Table of surface energy and mean nearest-neighbour distance for films with (10-11) faces

Calculations with PET-OMAD-S in UPET gave the surface energy and mean nearest-neighbour distance of the 8 films with (10-11) faces shown below.

| crystal | crystal structure | film | surface energy (J/m²) | mean nearest-neighbour distance (Å) |
|---|---|---|---|---|
| GeSb2Te4(10-11) | R-3m | 3.7 Å | 0.41 | 2.8578 |
| Li2SnN2(10-11) | P-3m1 | 5.1 Å | 0.79 | 2.1086 |
| LaAu2(10-11) | P6/mmm | 13.5 Å | 0.72 | 2.8946 |
| Mo2O3(10-11) | R-3c | 9.7 Å | 2.07 | 1.9880 |
| SrMg2As2(10-11) | P-3m1 | 13.5 Å | 0.51 | 2.7394 |
| Fe(10-11) | hcp | 5.6 Å | 3.25 | 2.3141 |
| CaZn2As2(10-11) | P-3m1 | 9.7 Å | 0.83 | 2.5411 |
| CaZn2P2(10-11) | P-3m1 | 9.2 Å | 1.05 | 2.4468 |

At the two ends of the range in surface energy stand Fe(10-11), with 3.25 J/m², and GeSb2Te4(10-11), with 0.41 J/m². Where the surface energy is higher, the mean nearest-neighbour distance is mostly smaller. CaZn2P2(10-11) and Li2SnN2(10-11) depart from this. CaZn2P2(10-11) has the higher surface energy (1.05 J/m² against 0.79 J/m²), yet its mean nearest-neighbour distance is larger (2.4468 Å against 2.1086 Å).